Calculations with r2SCAN+D3(BJ) in the unnamed plane-wave code gave the mean nearest-neighbour distance, formation energy and density of 7 crystals that contain carbon, which the table reports. Unlike the other columns, the mean atomic mass comes directly from the formula.

```
crystal          structure  mean nearest-neighbour distance (Å)  formation energy (eV/atom)  mean atomic mass (u)  density (g/cm³)
Te2C                rutile                               1.9039                        1.14                 89.07             4.05
LiH3Se3C            Pna2_1                               1.5966                       -0.07                 32.36             2.60
C4S3N5                 P-1                               1.4274                        0.30                 17.85             2.19
H2C9S2N2Cl2            P-1                               1.3704                        0.03                 16.07             1.98
SnH22C16Br6N2F2        P-1                               1.3255                       -0.38                 17.93             2.43
SiH22C16Br6N2F2        P-1                               1.3022                       -0.37                 16.08             2.26
H7C14IN2               P-1                               1.2160                        0.05                 13.76             2.06
```

The density is highest for Te2C, at 4.05 g/cm³, and lowest for H2C9S2N2Cl2, at 1.98 g/cm³. Across the table, the mean atomic mass mostly increases with the density. SiH22C16Br6N2F2 and C4S3N5 depart from this tendency. The density of SiH22C16Br6N2F2 is higher (2.26 g/cm³ against 2.19 g/cm³), but its mean atomic mass is lower (16.08 u against 17.85 u). C4S3N5 has the heavier atoms, yet it is less dense than SiH22C16Br6N2F2. Its atoms take up more room, 13.52 Å³ per atom against 11.81 Å³. Since density is mean atomic mass divided by volume per atom, this accounts for the difference.